### Crystals that contain sulfur compared by longitudinal speed of sound, minimum optical phonon frequency, density and elastic constant C13

Here we compare 11 crystals that contain sulfur by their longitudinal speed of sound, minimum optical phonon frequency, density and elastic constant C13. The values are not measured but calculated, with PET-OMAD-S+D3(BJ) in UPET 0.3.1.

```
crystal	structure	longitudinal speed of sound (km/s)	min. optical phonon at Γ (cm⁻¹)	density (g/cm³)	C13 (GPa)
NaTaSeS	P-6m2	4.563	42.7	7.38	41.64
Cd5Te2Se2S	R3m	3.464	17.4	5.82	37.53
BaHfS3	P4mm	5.036	47.7	5.82	32.92
Cd6TeSe3S2	P3m1	3.632	19.2	5.65	42.32
Cd6SeS5	P-4m2	4.016	30.4	5.15	58.21
MgZn5Te3S3	P3m1	4.360	26.8	4.94	39.43
NaVSeS	P-6m2	5.655	57.3	4.69	40.36
Be3CdSe3S	R3m	5.118	78.2	4.67	51.40
Zn2BeSeS2	I-4m2	5.467	68.5	4.38	65.56
Mg3Te2S	P3m1	4.084	27.7	3.52	30.72
BaNa2S2	P-3m1	4.576	111.1	3.25	28.56
```

In this table, longitudinal speed of sound and elastic constant C13 show no clear relation to each other. The mean elastic constant C13 is 48.15 GPa for the 7 crystals that contain selenium and 32.91 GPa for the rest of the table. With a longitudinal speed of sound of 4.016 km/s, Cd6SeS5 is very close to Mg3Te2S, at 4.084 km/s. The elastic constant C13 is another matter: 58.21 GPa for Cd6SeS5, 30.72 GPa for Mg3Te2S.